Using VASP with PBE+D3(BJ), the outward shift of the neighbours, maximum shift of a host atom and defect formation energy were calculated for 11 selenium vacancies, and the results are collected below.

\begin{tabular}{lrrrrr}
\hline
crystal & crystal structure & defect & mean outward shift of neighbours (Å) & max. shift of a host atom (Å) & defect formation energy (eV) \\
\hline
Hf2TiSe6 & P-3m1 & Se vacancy (site 2 of 3), cell of 35 atoms & 0.3 & 0.268 & 2.75 \\
In4Se3S & P3m1 & Se vacancy (site 1 of 3), cell of 31 atoms & -0.3 & 0.266 & 2.24 \\
TiSnSe2S2 & P3m1 & Se vacancy (site 1 of 2), cell of 23 atoms & 0.2 & 0.244 & 2.76 \\
SeS & P2 & Se vacancy (next to 2 S), cell of 23 atoms & 0.0 & 0.217 & 1.03 \\
GeSnSe4 & P-3m1 & Se vacancy (next to 3 Ge), cell of 23 atoms & 0.1 & 0.139 & 0.78 \\
WMoTeSe3 & P3m1 & Se vacancy (site 1 of 3), cell of 23 atoms & -0.1 & 0.096 & 3.45 \\
W2Mo2Se5S3 & Pm & Se vacancy (site 2 of 5), cell of 23 atoms & 0.0 & 0.069 & 3.05 \\
HfSnSe3S & P3m1 & Se vacancy (site 3 of 3), cell of 23 atoms & 0.1 & 0.059 & 3.74 \\
ZrHf2SeS5 & P3m1 & Se vacancy, cell of 35 atoms & 0.0 & 0.043 & 3.71 \\
TaMoSe4 & P-6m2 & Se vacancy (next to 3 Mo), −0.75\% biaxial strain in the (0001) plane, cell of 23 atoms & 0.0 & 0.041 & 3.35 \\
Hf2TeSe3 & P3m1 & Se vacancy (site 2 of 3), cell of 23 atoms & 0.0 & 0.037 & 3.98 \\
\hline
\end{tabular}

In general, the defect formation energy is lower where the maximum shift of a host atom is larger, although the trend is not strict. The Se vacancy in Hf2TiSe6 and the Se vacancy in GeSnSe4 run against this tendency. The maximum shift of a host atom of the Se vacancy in Hf2TiSe6 is larger (0.268 Å against 0.139 Å), yet its defect formation energy is higher (2.75 eV against 0.78 eV). A mean maximum shift of a host atom of 0.069 Å is found for the 3 entries that contain molybdenum, as against 0.159 Å for the others.